### Calculated band gaps of crystals that contain scandium

For 9 crystals that contain scandium, we calculated the band gaps with WC, using Quantum ESPRESSO, and gathered the results in the table. Before these calculations, the structures had been relaxed with r2SCAN. Unlike the other properties, the mean atomic mass needs no calculation beyond simple arithmetic, since it comes straight from the formula.

| crystal | mean atomic mass (u) | band gap (eV) |
|---|---|---|
| Sc2InN3 (I4/mmm) | 41.13 | 0.49 |
| Sc3AlCd2O8 (R-3m) | 36.76 | 2.40 |
| ScAlN2 (P4/mmm) | 24.99 | 0.64 |
| YScSi2O7 (C2) | 27.46 | 4.69 |
| Sc2Ga (P6_3/mmc) | 53.21 | 0.00 |
| ScAlN2 (Cm) | 24.99 | 3.15 |
| ScAlN2 (Pmmn) | 24.99 | 0.81 |
| Sc2InPd (F-43m) | 77.79 | 0.00 |
| Y2ScInN4 (P4mm) | 49.20 | 0.38 |

Among the 3 crystals that contain indium, the mean band gap is 0.29 eV. The remaining crystals average 1.95 eV. Crystals with a higher mean atomic mass tend to have a smaller band gap, though not in every case. Sc3AlCd2O8 and ScAlN2 (P4/mmm) go against this trend. Sc3AlCd2O8 has the higher mean atomic mass (36.76 u against 24.99 u), yet its band gap is larger, at 2.40 eV against 0.64 eV.